Calculated surface energy and density of states near the Fermi level of films with (111) faces

Using GPAW with local orbitals at the PBE level, we calculated the surface energy and density of states near the Fermi level of 9 films with (111) faces. The results are tabulated below.

```
crystal     crystal structure    film  surface energy (J/m²)  DOS within 0.2 eV of the Fermi level (states/eV per atom)
Ta(111)                   bcc  12.5 Å                   2.81                                                      1.304
Co(111)                   fcc  10.1 Å                   2.75                                                      1.178
Fe3Pt(111)         Cu3Au type   8.6 Å                   2.15                                                      1.175
Fe(111)                   bcc  10.6 Å                   3.31                                                      1.158
Co3Cu(111)         Cu3Au type   4.1 Å                   2.44                                                      0.949
Co3Ag(111)         Cu3Au type   4.3 Å                   1.81                                                      0.874
GaFe3(111)         Cu3Au type   8.4 Å                   2.19                                                      0.857
Ir2P(111)        antifluorite  19.4 Å                   1.94                                                      0.373
Be2B(111)        antifluorite  10.6 Å                   1.99                                                      0.296
```

The density of states near the Fermi level ranges from 0.296 states/eV per atom for Be2B(111) to 1.304 states/eV per atom for Ta(111). On the whole, the density of states near the Fermi level tends to rise with the surface energy. For Fe(111) and Co(111) the pattern is reversed: Fe(111) has the higher surface energy (3.31 J/m² vs 2.75 J/m²) but the lower density of states near the Fermi level (1.158 states/eV per atom vs 1.178 states/eV per atom).